## Values of band gaps in a set of crystals that contain selenium

The table lists the band gaps of 7 crystals that contain selenium, calculated with revPBE in VASP. Unlike the calculated columns, the mean atomic mass comes from the formula.

```
crystal               band gap (eV)  mean atomic mass (u)
CdSe (wurtzite)                0.79                 95.69
Pb2Bi2Te2Se3 (P-3m1)           0.44                147.16
SnSe (rock salt)               0.38                 98.84
Bi2Se3 (R-3m)                  0.31                130.97
Sn3Se (ReO3 type)              0.00                108.78
CsSe2N (R-3m)                  0.00                 76.21
Sn3Se (Cu3Au type)             0.00                108.78
```

The table shows no clear relation between band gap and mean atomic mass. The 3 crystals that contain tin have a mean band gap of 0.13 eV, the others one of 0.39 eV.

With revPBE, calculated band gaps usually fall short of measurement.